Calculated volume per atom and density for crystals of four elements

The table below lists the volume per atom and density of 10 crystals of four elements, all calculated with r2SCAN in VASP.

```
crystal       structure  volume per atom (Å³)  density (g/cm³)
SrZrPI              R3m                27.622              5.1
Zn6TeSeS4          P3m1                21.492              4.7
Cs2TeI3Cl3         Fmm2                40.667              4.0
In4Sb2AsP            Pm                31.076              5.4
Sr2ZrHfO6        P2_1/c                13.747              6.5
Zn3HgSe2S2           Cm                22.647              5.7
TiBeTeC      I2_12_12_1                18.086              4.5
HfTiW2O8           Cmmm                11.354              8.8
NiPt4W2Si5           Pm                14.679             12.7
Ti4Ni4Si3Ge          Pm                13.165              6.1
```

The highest density in the table belongs to NiPt4W2Si5, at 12.7 g/cm³, while Cs2TeI3Cl3 has the lowest, at 4.0 g/cm³. On the whole, crystals with a larger volume per atom tend to have a lower density, although the trend is not without exceptions.

In4Sb2AsP and TiBeTeC run against this tendency. Although the volume per atom of In4Sb2AsP is larger, 31.076 Å³ as against 18.086 Å³, its density (5.4 g/cm³) is higher than that of TiBeTeC (4.5 g/cm³). Density is the mean atomic mass divided by the volume per atom, and this explains why In4Sb2AsP is denser than TiBeTeC despite its larger volume per atom: its atoms are heavier on average, 101.09 u compared with 49.12 u. Taken as a group, the 3 crystals that contain tellurium average 4.4 g/cm³ in density, against 7.2 g/cm³ for all other entries.